**Densities of states near the Fermi level in a set of crystals that contain selenium**

This table covers densities of states near the Fermi level for 16 crystals that contain selenium. The numbers come from calculations. They were run in VASP with r2SCAN. These calculations used fixed structures. They had been relaxed earlier with PBEsol. One column is not computed: the mean atomic mass. It is taken from the formula.

| crystal | DOS within 0.2 eV of the Fermi level (states/eV per atom) | mean atomic mass (u) |
|---|---|---|
| TbSe (rock salt) | 4.45 | 119.0 |
| CoSbSe3 (P4mm) | 0.79 | 83.5 |
| NaSe3N (R-3c) | 0.71 | 54.8 |
| Hg2TeSe (R-3m) | 0.54 | 151.9 |
| As3Se2S (P-3m1) | 0.52 | 69.1 |
| CdHg3Te3Se (P4/mmm) | 0.47 | 147.0 |
| La2TiFeSe6 (Fm-3m) | 0.46 | 85.5 |
| MgHfCu2Se4 (P-3m1) | 0.43 | 80.7 |
| InSe (NiAs type) | 0.33 | 96.9 |
| CoPdTe2Se2 (P2/m) | 0.33 | 96.4 |
| KTiSe2 (R3m) | 0.32 | 61.2 |
| PtGe3TeSe3 (P4/mmm) | 0.27 | 97.2 |
| InSe (Pnma) | 0.22 | 96.9 |
| GaSbTe2Se (C2) | 0.16 | 105.1 |
| Ta2SeC (Imm2) | 0.16 | 113.2 |
| Cd2SnTeSe2 (P3m1) | 0.12 | 104.8 |

TbSe has the highest density of states near the Fermi level in the table, at 4.45 states/eV per atom. Cd2SnTeSe2 has the lowest, at 0.12 states/eV per atom. Compare the mean atomic mass with the density of states near the Fermi level. No clear pattern appears.